Calculated substitution energy and distance to the site's neighbours for 13 point defects in crystals that contain indium follow. Method: SevenNet-0+D3(BJ), program: SevenNet 0.13.0.

| crystal | crystal structure | defect | substitution energy (eV) | mean distance to neighbours (Å) |
|---|---|---|---|---|
| GaInP2 | Cm | Fe-doped, cell of 32 atoms | 0.677 | 2.16 |
| AlIn2AsP2 | P3m1 | Te-doped, cell of 24 atoms | 0.190 | 2.85 |
| Sc2InN3 | P-3m1 | Sn-doped, cell of 36 atoms | 0.518 | 2.22 |
| GaInAs2 | Amm2 | Zn-doped, cell of 32 atoms | 0.229 | 2.47 |
| AlGaIn2N4 | I-4 | Si-doped, cell of 32 atoms | -2.305 | 1.82 |
| In3AgP2Te2 | P-4m2 | Si-doped, cell of 32 atoms | 0.931 | 2.58 |
| Ga5InP6 | Pmm2 | Si-doped, cell of 24 atoms | 0.400 | 2.28 |
| Ga2In2SeS3 | P3m1 | Cl-doped, cell of 32 atoms | -0.442 | 2.66 |
| GaInTeSe | R3m | I-doped, +1% biaxial strain in the (0001) plane, cell of 28 atoms | -0.183 | 2.89 |
| InGaZnO4 | R3m | P-doped, cell of 28 atoms | 5.500 | 2.37 |
| Sc3In2N5 | R-3m | Cd-doped, cell of 30 atoms | 0.444 | 2.39 |
| GaIn2Sb3 | Imm2 | Sn-doped, cell of 30 atoms | 0.354 | 2.88 |
| Ga2InP3 | P3m1 | Cd-doped, cell of 24 atoms | 1.040 | 2.52 |

Distance to the site's neighbours and substitution energy show no clear relation in this table. The distance to the site's neighbours of P-doped InGaZnO4 and Cd-doped Sc3In2N5 is almost equal, 2.37 Å and 2.39 Å. Their substitution energy differs clearly: 5.500 eV against 0.444 eV. For the 3 crystals that contain nitrogen, the mean distance to the site's neighbours comes to 2.14 Å. The other crystals give 2.57 Å. Distance to the site's neighbours ranges from 1.82 Å for Si-doped AlGaIn2N4 to 2.89 Å for I-doped GaInTeSe.